For 15 crystals that contain tellurium we calculated the density and volume per atom with PBE, using VASP, and collected the results in the table below. Unlike the other columns, the mean atomic mass does not come from the calculations but from the formula of each crystal.

| crystal | structure | density (g/cm³) | mean atomic mass (u) | volume per atom (Å³) |
|---|---|---|---|---|
| Pt3Te | Im-3m | 15.28 | 178.21 | 19.37 |
| Cd2TeO | P6_3/mmc | 6.98 | 92.10 | 21.90 |
| AlTe2 | P4/mmm | 5.41 | 94.06 | 28.86 |
| WTe | Immm | 12.29 | 155.72 | 21.05 |
| Al2GaTe4 | I-4 | 4.45 | 90.58 | 33.83 |
| MgTeF6 | P4/mmm | 5.16 | 33.24 | 10.70 |
| Au2TeS3 | F222 | 7.50 | 102.95 | 22.79 |
| SnTe3 | P4mm | 6.46 | 125.38 | 32.24 |
| HfTe4 | P-43m | 6.49 | 137.78 | 35.26 |
| Mg5Te | I4/mmm | 2.46 | 41.52 | 28.03 |
| TaTe | rock salt | 11.12 | 154.27 | 23.03 |
| Be2CdTe3 | P3m1 | 5.28 | 85.54 | 26.90 |
| Be7Te | P-3 | 3.40 | 23.84 | 11.64 |
| SiTe7 | Fm-3m | 6.98 | 115.16 | 27.39 |
| CdTe | P6_3/mmc | 5.68 | 120.00 | 35.08 |

Pt3Te has the highest density in the table, at 15.28 g/cm³. The lowest density belongs to Mg5Te, at 2.46 g/cm³. As a rule, the mean atomic mass is higher where the density is higher. This is a tendency, not a strict law. Compare Cd2TeO with CdTe. Although Cd2TeO has the higher density (6.98 g/cm³, against 5.68 g/cm³), its mean atomic mass of 92.10 u is lower than the 120.00 u of CdTe. Although its atoms are heavier, CdTe is the less dense of the two. This is because the volume per atom of CdTe is 35.08 Å³, compared with 21.90 Å³ for Cd2TeO.